This table covers 6 crystals of space group P4_2nm. The columns give lattice parameter a and density, calculated with r2SCAN in VASP. The mean atomic mass comes from the formula, not from the calculations.

| crystal | mean atomic mass (u) | a (Å) | density (g/cm³) |
|---|---|---|---|
| VMnCuF6 | 31.5 | 4.7909 | 4.209 |
| MnO2 | 29.0 | 4.3915 | 5.229 |
| NaVMnF6 | 27.0 | 4.8476 | 3.535 |
| LiVMnF6 | 25.2 | 4.6943 | 3.652 |
| CdB2H8 | 12.9 | 6.0084 | 2.266 |
| MgB2H8 | 4.9 | 5.7702 | 0.964 |

CdB2H8 has the largest lattice parameter a in the table, 6.0084 Å. The smallest lattice parameter a belongs to MnO2, with 4.3915 Å. Crystals with a higher density mostly have a smaller lattice parameter a. Compare VMnCuF6 and LiVMnF6. For VMnCuF6, the density is 4.209 g/cm³, for LiVMnF6 it is 3.652 g/cm³. So the density of VMnCuF6 is higher. But the lattice parameter a of VMnCuF6, 4.7909 Å, is larger than that of LiVMnF6, 4.6943 Å. For the 3 crystals that contain vanadium, the lattice parameter a averages 4.7776 Å. For the remaining crystals it averages 5.3900 Å.